### Comparing crystals that contain copper by Fermi velocity, Drude plasma energy and c-axis product of resistivity and mean free path

In this example, the unnamed code and r2SCAN were used to calculate the Fermi velocity, Drude plasma energy and c-axis product of resistivity and mean free path for 8 crystals that contain copper, and the results are collected in the table below. These calculations start from structures that had already been relaxed with PBEsol. Keep in mind that the mean atomic mass needs no calculation of this kind, since the formula already fixes it.

<table>
<tr><th>crystal</th><th>structure</th><th>mean Fermi velocity (×10⁵ m/s)</th><th>Drude plasma energy (eV)</th><th>mean atomic mass (u)</th><th>c-axis product of resistivity and mean free path (×10⁻¹⁶ Ω m²)</th></tr>
<tr><td>CuAu</td><td>P4/mmm</td><td>11.8</td><td>8.76</td><td>130.3</td><td>8.8</td></tr>
<tr><td>AlCuAg2</td><td>P3m1</td><td>9.1</td><td>7.14</td><td>76.6</td><td>12.7</td></tr>
<tr><td>Al2CuRh</td><td>P4/mmm</td><td>7.4</td><td>6.12</td><td>55.1</td><td>7.7</td></tr>
<tr><td>Ti2AlCu</td><td>I4/mmm</td><td>3.3</td><td>5.12</td><td>46.6</td><td>10.1</td></tr>
<tr><td>TiAlCuRh</td><td>P4mm</td><td>3.5</td><td>4.40</td><td>60.3</td><td>13.1</td></tr>
<tr><td>Ti2CuRu</td><td>P4mm</td><td>2.9</td><td>4.10</td><td>65.1</td><td>9.4</td></tr>
<tr><td>TiAlCu</td><td>I4mm</td><td>3.3</td><td>3.98</td><td>46.1</td><td>10.0</td></tr>
<tr><td>Ti2CuRh</td><td>P4mm</td><td>2.8</td><td>3.68</td><td>65.5</td><td>13.4</td></tr>
</table>

- Next, compare Drude plasma energy and Fermi velocity. In this table, a higher Drude plasma energy usually goes along with a higher Fermi velocity.
- Looking closely, Ti2AlCu and TiAlCuRh do not fit the pattern. The Drude plasma energy is 5.12 eV for Ti2AlCu and 4.40 eV for TiAlCuRh, while the Fermi velocity is 3.3 ×10⁵ m/s for Ti2AlCu and 3.5 ×10⁵ m/s for TiAlCuRh, so the Fermi velocity of Ti2AlCu is lower.
- Splitting the table into two groups helps. Those that contain titanium, 5 crystals in all, average 4.26 eV in Drude plasma energy, compared with 7.34 eV for the rest.